### Computed maximum zone-centre phonon frequency without LO shift, Young's modulus and mean nearest-neighbour distance of selected crystals that contain gold

For 12 crystals that contain gold, maximum zone-centre phonon frequency without LO shift, Young's modulus and mean nearest-neighbour distance were computed at the PET-MAD-S 1.6 level using UPET and are summarized in the table.

```json
[
  {"crystal": "Na2CdAu4S4 (Ibam)", "max. phonon at Γ, no LO shift (cm⁻¹)": 358.96, "Young's modulus (GPa)": 19.05, "mean nearest-neighbour distance (Å)": 2.465},
  {"crystal": "Ga2Au2SeS3 (Pm)", "max. phonon at Γ, no LO shift (cm⁻¹)": 342.79, "Young's modulus (GPa)": 84.76, "mean nearest-neighbour distance (Å)": 2.435},
  {"crystal": "NaAuS2 (I4_1/amd)", "max. phonon at Γ, no LO shift (cm⁻¹)": 323.91, "Young's modulus (GPa)": 55.29, "mean nearest-neighbour distance (Å)": 2.462},
  {"crystal": "Ga3Au2Ir2Sn3 (Pm)", "max. phonon at Γ, no LO shift (cm⁻¹)": 282.22, "Young's modulus (GPa)": 78.32, "mean nearest-neighbour distance (Å)": 2.574},
  {"crystal": "AlGaAu (R-3m)", "max. phonon at Γ, no LO shift (cm⁻¹)": 261.11, "Young's modulus (GPa)": 74.47, "mean nearest-neighbour distance (Å)": 2.600},
  {"crystal": "Cu9Au2Pt (P-3m1)", "max. phonon at Γ, no LO shift (cm⁻¹)": 223.28, "Young's modulus (GPa)": 155.74, "mean nearest-neighbour distance (Å)": 2.610},
  {"crystal": "Na2AuSn (F-43m)", "max. phonon at Γ, no LO shift (cm⁻¹)": 207.21, "Young's modulus (GPa)": 49.98, "mean nearest-neighbour distance (Å)": 3.015},
  {"crystal": "NbAu3 (P4/mmm)", "max. phonon at Γ, no LO shift (cm⁻¹)": 189.74, "Young's modulus (GPa)": 105.31, "mean nearest-neighbour distance (Å)": 2.885},
  {"crystal": "InAu3Ge4 (P-3m1)", "max. phonon at Γ, no LO shift (cm⁻¹)": 174.60, "Young's modulus (GPa)": 33.84, "mean nearest-neighbour distance (Å)": 2.693},
  {"crystal": "Cu2Ag3AuSn2 (Pm)", "max. phonon at Γ, no LO shift (cm⁻¹)": 169.03, "Young's modulus (GPa)": 55.12, "mean nearest-neighbour distance (Å)": 2.777},
  {"crystal": "InAg2Au (P-3m1)", "max. phonon at Γ, no LO shift (cm⁻¹)": 165.10, "Young's modulus (GPa)": 59.69, "mean nearest-neighbour distance (Å)": 2.894},
  {"crystal": "Ag3Au2 (R-3m)", "max. phonon at Γ, no LO shift (cm⁻¹)": 152.75, "Young's modulus (GPa)": 75.86, "mean nearest-neighbour distance (Å)": 2.903}
]
```

A higher maximum zone-centre phonon frequency without LO shift is mostly accompanied by a smaller mean nearest-neighbour distance. Na2AuSn deviates from this trend: its maximum zone-centre phonon frequency without LO shift (207.21 cm⁻¹) exceeds that of Cu2Ag3AuSn2 (169.03 cm⁻¹), yet its mean nearest-neighbour distance (3.015 Å) is larger than that of Cu2Ag3AuSn2 (2.777 Å). Averaged over the 3 crystals that contain sulfur, the maximum zone-centre phonon frequency without LO shift is 341.89 cm⁻¹. The other crystals average 202.78 cm⁻¹.